Calculated values of density and volume per atom are reported here for 15 crystals of space group P3m1 that contain selenium. They were obtained with UPET at the PET-MAD-S 1.6+D3(BJ) level. We note that the mean atomic mass follows from the composition and was not computed.

<table>
<tr><th>crystal</th><th>density (g/cm³)</th><th>volume per atom (Å³)</th><th>mean atomic mass (u)</th></tr>
<tr><td>W2TeSe2S</td><td>9.0</td><td>21.05</td><td>114.21</td></tr>
<tr><td>Mo2TeSe3</td><td>7.1</td><td>21.81</td><td>92.74</td></tr>
<tr><td>Zn4TeSeS2</td><td>5.0</td><td>22.14</td><td>66.53</td></tr>
<tr><td>Ga2SeS</td><td>4.5</td><td>22.86</td><td>62.62</td></tr>
<tr><td>Al2SeS</td><td>2.9</td><td>23.25</td><td>41.25</td></tr>
<tr><td>GeSnSe3S</td><td>5.4</td><td>23.68</td><td>76.72</td></tr>
<tr><td>ZnCd2SeS2</td><td>5.0</td><td>24.06</td><td>72.22</td></tr>
<tr><td>GaInSeS</td><td>4.8</td><td>25.33</td><td>73.89</td></tr>
<tr><td>Ca2Zn2SeS3</td><td>3.2</td><td>25.36</td><td>48.26</td></tr>
<tr><td>Ga4TeSe3</td><td>5.2</td><td>25.82</td><td>80.43</td></tr>
<tr><td>ScInSe3</td><td>4.9</td><td>26.64</td><td>79.34</td></tr>
<tr><td>In2SeS</td><td>5.1</td><td>27.83</td><td>85.17</td></tr>
<tr><td>Ga2Tl2TeSe3</td><td>6.6</td><td>28.54</td><td>114.09</td></tr>
<tr><td>In8Te3Se3S2</td><td>5.4</td><td>30.80</td><td>100.15</td></tr>
<tr><td>MgPbSe2</td><td>5.1</td><td>31.76</td><td>97.36</td></tr>
</table>

Crystals with a higher density generally also have a higher mean atomic mass, although the trend is not without exceptions. GeSnSe3S and In2SeS provide a counterexample. The density of GeSnSe3S is higher (5.4 g/cm³ against 5.1 g/cm³), but the mean atomic mass of GeSnSe3S is lower (76.72 u against 85.17 u). Because density equals the mean atomic mass divided by the volume per atom, the larger volume per atom of In2SeS (27.83 Å³, compared with 23.68 Å³ for GeSnSe3S) makes it the less dense of the two, even though its atoms are heavier. W2TeSe2S shows the highest density of all entries, 9.0 g/cm³. At the other end of the range lies Al2SeS, with 2.9 g/cm³.